We calculated the mean nearest-neighbour distance, band gap and density of 10 crystals of four elements with WC, using SIESTA. The results are shown in the table below. Unlike the other columns, the mean atomic mass needs no calculation of this kind. We can work it out from the formula alone.

| crystal | structure | mean nearest-neighbour distance (Å) | band gap (eV) | density (g/cm³) | mean atomic mass (u) |
|---|---|---|---|---|---|
| ScGaCu2O4 | P-3m1 | 1.8926 | 1.0 | 5.36 | 38 |
| Li2NbBiO6 | R-3 | 1.9826 | 1.1 | 5.91 | 41 |
| Sr2ZrTiO6 | Amm2 | 2.1320 | 2.3 | 5.25 | 41 |
| Al4B4As3P5 | P3m1 | 2.1693 | 0.0 | 3.28 | 33 |
| Sr2HfNbO6 | P4/mmm | 2.1921 | 0.0 | 6.71 | 54 |
| ZrHfCo4Ge4 | Cmmm | 2.4203 | 0.0 | 9.22 | 80 |
| CsRbSCl6 | P4/nmm | 2.5975 | 2.1 | 3.10 | 51 |
| InCuAgAu | P4/mmm | 2.7551 | 0.0 | 11.98 | 121 |
| K2ZnCdAs2 | P-6m2 | 2.8687 | 0.0 | 4.05 | 68 |
| Cs2LiSbI6 | Fm-3m | 3.1357 | 1.6 | 4.79 | 116 |

The crystal with the largest mean nearest-neighbour distance is Cs2LiSbI6 (3.1357 Å), and the one with the smallest mean nearest-neighbour distance is ScGaCu2O4 (1.8926 Å). There is a tendency in the table: where the mean nearest-neighbour distance is larger, the mean atomic mass is usually higher as well. It is a tendency, not a strict law, so some crystals may not follow it. One exception is given by Al4B4As3P5 and Li2NbBiO6, with values of mean nearest-neighbour distance of 2.1693 Å and 1.9826 Å and values of mean atomic mass of 33 u and 41 u. Here the crystal with the larger mean nearest-neighbour distance, Al4B4As3P5, has the lower mean atomic mass.